**How crystals that contain aluminium compare in mean nearest-neighbour distance and minimum direct gap**

What follows are the calculated mean nearest-neighbour distance and minimum direct gap of 12 crystals that contain aluminium. The method was rev-vdW-DF2, and the program was VASP.

| crystal | mean nearest-neighbour distance (Å) | minimum direct gap (eV) |
|---|---|---|
| Al2InTlBr8 (P-1) | 2.6354 | 2.239 |
| AlBr3 (R-3) | 2.5150 | 3.784 |
| GaAlP2 (P3m1) | 2.3717 | 1.538 |
| AlPSe4 (I222) | 2.2771 | 1.229 |
| Sc3AlN4 (Pmmm) | 2.1660 | 0.283 |
| AlPS4 (I222) | 2.1043 | 2.460 |
| Al3B5As8 (Pmm2) | 2.0424 | 0.913 |
| Al3B5P8 (Pmm2) | 1.9432 | 1.034 |
| AlB7P8 (Pmm2) | 1.8902 | 0.589 |
| ScAlB2N4 (P3m1) | 1.7235 | 1.366 |
| Al2B4PN5 (Cm) | 1.5712 | 1.412 |
| AlB7N8 (Amm2) | 1.4666 | 2.980 |

Of all the crystals here, AlBr3 has the largest minimum direct gap, at 3.784 eV. Sc3AlN4 has the smallest, at 0.283 eV. Knowing the mean nearest-neighbour distance of a crystal here says little about its minimum direct gap.